# Films with (11-20) faces that contain carbon and their mean nearest-neighbour distance and work function

This table covers 13 films with (11-20) faces that contain carbon. For each, it gives the mean nearest-neighbour distance and work function. We calculated them with r2SCAN in the unnamed plane-wave code.

| crystal | crystal structure | film | mean nearest-neighbour distance (Å) | work function (eV) |
|---|---|---|---|---|
| SiC(11-20) | R3m | 4.6 Å | 1.71 | 5.1 |
| TiW2CN2(11-20) | P-6m2 | 4.3 Å | 2.04 | 4.2 |
| NbSiC2(11-20) | – | 8 Å, Nb at the surface | 1.90 | 4.0 |
| TiCrC2(11-20) | R-3m | 5.9 Å | 1.93 | 4.0 |
| ScGa3C3(11-20) | P-6m2 | 3.4 Å | 1.98 | 3.9 |
| ScNbC2(11-20) | R-3m | 4.8 Å | 2.17 | 3.8 |
| Ti2Nb3Si5C10(11-20) | – | 8 Å, Ti at the surface | 1.90 | 3.8 |
| HfMoCN(11-20) | P3m1 | 4.5 Å | 2.08 | 3.8 |
| Ta6C2N(11-20) | P312 | 5.4 Å | 2.08 | 3.8 |
| TiNbCN(11-20) | R3m | 6.1 Å | 2.04 | 3.7 |
| Ti2CN(11-20) | R-3m | 6.0 Å | 2.00 | 3.6 |
| ScIn3C3(11-20) | P-6m2 | 9.5 Å | 2.16 | 3.5 |
| YTaC2(11-20) | R-3m | 4.9 Å | 2.21 | 3.5 |

In this table, the mean nearest-neighbour distance of YTaC2(11-20) is the largest, at 2.21 Å. That of SiC(11-20) is the smallest, at 1.71 Å. In most cases, a larger work function comes with a smaller mean nearest-neighbour distance. An exception is TiW2CN2(11-20). Its work function of 4.2 eV is larger than the 3.8 eV of Ti2Nb3Si5C10(11-20). Its mean nearest-neighbour distance of 2.04 Å is larger than the 1.90 Å of Ti2Nb3Si5C10(11-20).